Here we have calculated the band gap, volume per atom and density for 12 crystals that contain oxygen, using rSCAN as the method and VASP as the program, and collected the results in a table.

```
crystal            structure  band gap (eV)  volume per atom (Å³)  density (g/cm³)
TiSiO4                Cmc2_1          4.548                20.435             1.90
MgO                 wurtzite          4.235                11.672             2.87
GeO2                  P3_121          4.106                13.514             4.29
KLiTa2O6                Cmmm          2.678                12.354             6.77
Li3AlGa2O6              C2/m          2.663                 7.996             4.90
Ta3SbN4O4                 Cm          2.600                13.528             8.03
Zr2TiO6                P-3m1          2.334                10.377             5.80
GeSnO3      cubic perovskite          2.089                12.901             6.16
SnO2                  rutile          1.732                12.032             6.93
Sr2ScNbO6             P4/mmm          1.029                13.467             5.04
Ag2O                   Pn-3m          0.241                17.868             7.18
CdHgO2                P4/mmm          0.000                13.822            10.36
```

- The density and the band gap generally move in opposite directions here: where the density is higher, the band gap is usually smaller.
- Not every pair follows the trend, however. Ta3SbN4O4 has a higher density than Sr2ScNbO6, with 8.03 g/cm³ compared with 5.04 g/cm³, but its band gap of 2.600 eV is larger than the 1.029 eV of Sr2ScNbO6.
- If we sort the table by band gap, TiSiO4 comes out on top with 4.548 eV, and CdHgO2 sits at the bottom with 0.000 eV.